**Table of density of states near the Fermi level, surface energy and work function for films with (001) faces that contain nickel**

Ran 9 films with (001) faces that contain nickel in GPAW 26.7.0 with PBE. The table lists the resulting density of states near the Fermi level, surface energy and work function.

```
crystal        crystal structure    film  DOS within 0.2 eV of the Fermi level (states/eV per atom)  surface energy (J/m²)  work function (eV)
ZrNi(001)                   Cmcm   6.1 Å                                                      1.109                   1.92               3.821
TiNiSi(001)                 Pnma   3.5 Å                                                      1.166                   2.29               3.851
Ni2Ge(001)                  Pnma  14.5 Å                                                      0.552                   1.55               4.497
NiCu5(001)                  P2/m  18.7 Å                                                      0.483                   1.33               4.807
Fe3Ni2(001)                 Immm   6.7 Å                                                      1.016                   2.18               4.467
CoNiSiGe(001)               P2_1   4.6 Å                                                      0.771                   1.10               4.526
Al4Ni3(001)                 C2/m  13.7 Å                                                      0.548                   1.41               4.393
Al2CoNi(001)                Cmcm   8.2 Å                                                      0.576                   1.69               4.804
NiSb2(001)                  Pnnm  11.7 Å                                                      0.546                   0.84               4.574
```

Largest value of surface energy is for TiNiSi(001) (2.29 J/m²). Smallest is for NiSb2(001) (0.84 J/m²). Sorting by density of states near the Fermi level roughly sorts by surface energy too. A higher density of states near the Fermi level mostly goes with a higher surface energy. CoNiSiGe(001) is an exception with respect to Ni2Ge(001). Its density of states near the Fermi level is higher (0.771 states/eV per atom against 0.552 states/eV per atom), but its surface energy is lower (1.10 J/m² against 1.55 J/m²). Close in density of states near the Fermi level, not in surface energy. Ni2Ge(001): 0.552 states/eV per atom and 1.55 J/m². NiSb2(001): 0.546 states/eV per atom and 0.84 J/m².